### Calculated values of energy above the bulk and band gap: sheets that contain platinum

For each of the 10 sheets that contain platinum below, the energy above the bulk and band gap were calculated with rev-vdW-DF2, using Quantum ESPRESSO.

```
crystal,form,energy above the bulk (J/m²),band gap (eV)
PtTe,2 layers,0.637,0.0
NiPtS2,2 layers,0.597,0.0
PtTeSe,4 layers,0.583,0.0
ZnPtO2,2 layers,0.514,0.7
PdPtS4,2 layers,0.447,0.3
HfPtTe2S2,single layer,0.377,0.0
PtSnS4,3 layers,0.309,0.9
PtSnSe4,3 layers,0.296,0.4
PtSn2Se5S,single layer,0.273,0.9
PtSnP2Se6,single layer,0.245,1.0
```

The 4 crystals that contain tin have a mean band gap of 0.8 eV. For the remainder the mean is 0.2 eV. On the whole, the energy above the bulk tends to be lower where the band gap is larger. Compare ZnPtO2 and HfPtTe2S2: the band gap is larger for ZnPtO2 (0.7 eV as opposed to 0.0 eV), yet the energy above the bulk of ZnPtO2 is higher, at 0.514 J/m² against 0.377 J/m².